## Films that contain antimony: density of states near the Fermi level, surface energy and mean nearest-neighbour distance

Below are 14 films that contain antimony. For each one the table gives the density of states near the Fermi level, surface energy and mean nearest-neighbour distance, as calculated with PBEsol in VASP 6.6.1.

```
crystal          crystal structure    film  DOS within 0.2 eV of the Fermi level (states/eV per atom)  surface energy (J/m²)  mean nearest-neighbour distance (Å)
CrFeSb2(10-10)               P-3m1   3.4 Å                                                       1.16                   1.25                                 2.57
FeSb(10-10)              NiAs type  13.7 Å                                                       1.14                   1.40                                 2.51
NiSb2(010)                    Pnnm   6.3 Å                                                       0.91                   1.08                                 2.49
VGaSb(0001)                 P3_112  11.6 Å                                                       0.81                   1.21                                 2.66
GaNi2Sb(100)                Pmn2_1   5.5 Å                                                       0.65                   1.40                                 2.40
InPt4Sb(010)                  C2/m   5.9 Å                                                       0.63                   1.54                                 2.62
NiCuSb2(11-20)               P-3m1   6.1 Å                                                       0.55                   1.04                                 2.53
Ni3Sn2Sb2(001)                C2/m  15.4 Å                                                       0.51                   0.87                                 2.56
Al2SbAs(010)                    Cm   7.9 Å                                                       0.37                   0.67                                 2.59
AlGa2Sb2As(100)              I-4m2   5.3 Å                                                       0.33                   0.28                                 2.73
GeSb2Se4(11-20)               R-3m   9.7 Å                                                       0.30                   0.19                                 2.54
CuAuSb2(10-10)               P-3m1   3.7 Å                                                       0.25                   0.41                                 2.63
SbTe2I(001)                   Pmma  11.3 Å                                                       0.23                   0.17                                 2.90
GaSbP6(11-20)                  R3m  14.5 Å                                                       0.19                   0.43                                 2.30
```

There is a general tendency for the surface energy to be higher in crystals whose density of states near the Fermi level is higher. Counterexample: CrFeSb2(10-10), density of states near the Fermi level 1.16 states/eV per atom, surface energy 1.25 J/m², against InPt4Sb(010), density of states near the Fermi level 0.63 states/eV per atom, surface energy 1.54 J/m². The density of states near the Fermi level is higher for CrFeSb2(10-10), the surface energy lower. At the top end of the surface energy range sits InPt4Sb(010) with 1.54 J/m², and at the bottom end sits SbTe2I(001) with 0.17 J/m².